### Data on point defects in crystals that contain cobalt: density of states near the Fermi level and maximum atomic spin moment

This table collects the calculated density of states near the Fermi level and maximum atomic spin moment of 8 point defects in crystals that contain cobalt. All values come from PBE calculations carried out in SIESTA 5.4.2.

<table>
<tr><th>crystal</th><th>crystal structure</th><th>defect</th><th>DOS within 0.4 eV of the Fermi level (states/eV per atom)</th><th>max. spin moment of an atom (μB)</th></tr>
<tr><td>MnGaCo2</td><td>Heusler</td><td>Mn-on-Ga antisite, cell of 32 atoms</td><td>0.685</td><td>2.869</td></tr>
<tr><td>Fe2Co3Ni3</td><td>P-4m2</td><td>16.7% Pd</td><td>0.846</td><td>2.925</td></tr>
<tr><td>LaCo2Ge2</td><td>I4/mmm</td><td>25% Bi</td><td>0.858</td><td>0.873</td></tr>
<tr><td>TaCo6W</td><td>P-6m2</td><td>5.56% Ni</td><td>0.866</td><td>0.466</td></tr>
<tr><td>TaNb2Co8Ni</td><td>Pmm2</td><td>6.25% Mn</td><td>0.890</td><td>2.078</td></tr>
<tr><td>Fe3Co2Ni</td><td>P4/mmm</td><td>8.33% Cu, −3% biaxial strain in the (001) plane</td><td>0.901</td><td>2.790</td></tr>
<tr><td>FeCo2Ni</td><td>Cmmm</td><td>12.5% Al</td><td>1.051</td><td>2.582</td></tr>
<tr><td>FeCo3Ni3Pt</td><td>P4mm</td><td>8.33% Cu, −1.5% biaxial strain in the (001) plane</td><td>1.066</td><td>2.748</td></tr>
</table>

Of the crystals listed, Fe2Co3Ni3 with 16.7% Pd has the largest maximum atomic spin moment (2.925 μB) and TaCo6W with 5.56% Ni the smallest maximum atomic spin moment (0.466 μB). Within this set of crystals, the density of states near the Fermi level cannot be read off from the maximum atomic spin moment.